## A table of volume per atom, minimum direct gap and lattice parameter b for crystals of space group Ama2 that contain oxygen

Here we have calculated the volume per atom, minimum direct gap and lattice parameter b for 7 crystals of space group Ama2 that contain oxygen, using PBEsol as the method and VASP 6.6.1 as the program, and collected the results in a table. The mean atomic mass is listed only for comparison, since it can be found from the formula without any calculation.

| crystal | mean atomic mass (u) | volume per atom (Å³) | minimum direct gap (eV) | b (Å) |
|---|---|---|---|---|
| SrTaNO2 | 62.9 | 12.97 | 1.3 | 8.147 |
| In2PbO4 | 71.5 | 18.23 | 2.4 | 10.154 |
| Sn2PClO4 | 46.0 | 17.27 | 2.5 | 8.892 |
| Ga2PbO4 | 58.7 | 15.05 | 3.5 | 9.368 |
| Al2PbO4 | 46.5 | 14.19 | 3.9 | 9.211 |
| CaCO3 | 20.0 | 12.23 | 4.9 | 6.379 |
| SiO2 | 20.0 | 15.51 | 5.7 | 8.860 |

If we sort the table by lattice parameter b, In2PbO4 comes out on top with 10.154 Å, and CaCO3 sits at the bottom with 6.379 Å. There is a clear trend between the volume per atom and the lattice parameter b. On the whole, the crystals with a larger volume per atom also show a larger lattice parameter b. The comparison of Sn2PClO4 with Ga2PbO4 goes against the trend. Although Sn2PClO4 has the larger volume per atom of the two, 17.27 Å³ rather than 15.05 Å³, its lattice parameter b is smaller: 8.892 Å against 9.368 Å. Going down a group of the periodic table, the lattice parameter b grows steadily in the series Al2PbO4 9.211 Å, Ga2PbO4 9.368 Å, In2PbO4 10.154 Å.